Here are 12 films with (010) faces with their band gap, ionisation energy and electron affinity. None of these numbers were measured. They come from HSE06@PBE calculations run in GPAW. These calculations start from structures that were already relaxed with PBEsol.

| crystal | crystal structure | film | band gap (eV) | ionisation energy (eV) | electron affinity (eV) |
|---|---|---|---|---|---|
| GaIn2AsP2(010) | Imm2 | 6.1 Å | 0.98 | 5.24 | 4.3 |
| Al6SbAs3P2(010) | Cm | 18.1 Å | 1.30 | 5.49 | 4.2 |
| Ga3AsP2(010) | Imm2 | 17.5 Å | 1.50 | 5.51 | 4.0 |
| RbTlTe(010) | Pnma | 7.7 Å | 1.60 | 4.18 | 2.6 |
| SnS(010) | Pnma | 8.1 Å | 1.67 | 5.49 | 3.8 |
| Si2Ge(010) | Imma | 5.8 Å, H-capped | 2.01 | 4.90 | 2.9 |
| AlGaInN3(010) | Cm | 6.5 Å | 2.33 | 6.33 | 4.0 |
| AlGa2N3(010) | Imm2 | 14.2 Å | 3.43 | 6.79 | 3.4 |
| Ge2SnC3(010) | Imm2 | 5.0 Å, H-capped | 3.47 | 4.94 | 1.5 |
| LaSbO4(010) | Pbcn | 6.5 Å | 4.39 | 6.63 | 2.2 |
| YTaO4(010) | P2_1/c | 7.4 Å | 5.38 | 8.65 | 3.3 |
| Li4SiGeO6(010) | Cm | 4.7 Å | 5.76 | 7.23 | 1.5 |

Sort the crystals by band gap, and the electron affinity mostly falls as you go. Not every crystal fits. AlGaInN3(010) has a larger band gap than RbTlTe(010), 2.33 eV against 1.60 eV. Yet its electron affinity is larger, 4.0 eV against 2.6 eV. AlGa2N3(010) and Si2Ge(010) also go against the trend. AlGa2N3(010) has the larger band gap, 3.43 eV against 2.01 eV. Yet its electron affinity is larger, at 3.4 eV against 2.9 eV.